Table of volume per atom, density and band gap for crystals that contain zinc

The table lists the calculated volume per atom, density and band gap of 9 crystals that contain zinc, obtained with rev-vdW-DF2 in VASP. The column of mean atomic mass comes from the formula, not from the calculations.

| crystal | volume per atom (Å³) | density (g/cm³) | band gap (eV) | mean atomic mass (u) |
|---|---|---|---|---|
| Zn2SnSb2Te6 (R3m) | 31.77 | 5.981 | 0.00 | 114.4 |
| ZnSnTe2 (R3m) | 33.09 | 5.511 | 0.27 | 109.8 |
| ZnGaAgPt (F-43m) | 15.60 | 11.658 | 0.00 | 109.5 |
| CaZnSn2Se4 (P4mm) | 25.94 | 5.270 | 0.00 | 82.3 |
| YZnTlC2 (P-4m2) | 18.88 | 6.731 | 0.00 | 76.5 |
| ZnPb2F6 (Immm) | 15.18 | 7.215 | 3.88 | 66.0 |
| ZnCdSn2O4 (Imm2) | 17.10 | 5.817 | 0.96 | 59.9 |
| Sc2ZnGa (P4/mmm) | 18.38 | 5.083 | 0.00 | 56.3 |
| ZnCuO2 (Pmma) | 12.53 | 5.332 | 0.00 | 40.2 |

ZnSnTe2 has the largest volume per atom in the table (33.09 Å³), and ZnCuO2 has the smallest volume per atom (12.53 Å³). Where the mean atomic mass is higher, the volume per atom is mostly larger as well. One exception is ZnGaAgPt, whose mean atomic mass (109.5 u) is higher than that of YZnTlC2 (76.5 u) while its volume per atom (15.60 Å³) is smaller than that of YZnTlC2 (18.88 Å³). The same holds for ZnPb2F6 and Sc2ZnGa: although the mean atomic mass of ZnPb2F6 (66.0 u) is higher than that of Sc2ZnGa (56.3 u), the volume per atom of ZnPb2F6 (15.18 Å³) is smaller than that of Sc2ZnGa (18.38 Å³). Nearly equal mean atomic mass does not imply similar volume per atom: ZnSnTe2 and ZnGaAgPt have 109.8 u and 109.5 u, but 33.09 Å³ and 15.60 Å³. Whether every crystal listed can be synthesized is not established by these calculations. Some are known only on paper.